Calculated effective electron masses of crystals of two elements

The table lists the effective electron masses of 10 crystals of two elements, which I calculated with LDA (VWN) in FLEUR MaX-R8.1. The crystal structures had been relaxed with PBE+D3(BJ) before these calculations. I list the mean atomic mass for reference. It comes from the formula, not from the calculations.

```
crystal           electron mass (mₑ)  mean atomic mass (u)
GaSe (P6_3/mmc)                  0.1                 74.35
InSe (C2/m)                      0.2                 96.90
SnS2 (CdI2 type)                 0.4                 60.94
BaO (P4/nmm)                     0.4                 76.66
AuI (P4_2/ncm)                   0.5                161.94
HfS2 (CdI2 type)                 0.5                 80.87
PI3 (R-3)                        0.6                102.92
AuBr (P4_2/ncm)                  0.7                138.44
HgS (P3_221)                     0.8                116.33
VCl2 (CdI2 type)                 1.2                 40.61
```

Across these crystals, the mean atomic mass shows no clear dependence on the effective electron mass. The effective electron mass ranges from 0.1 mₑ for GaSe to 1.2 mₑ for VCl2.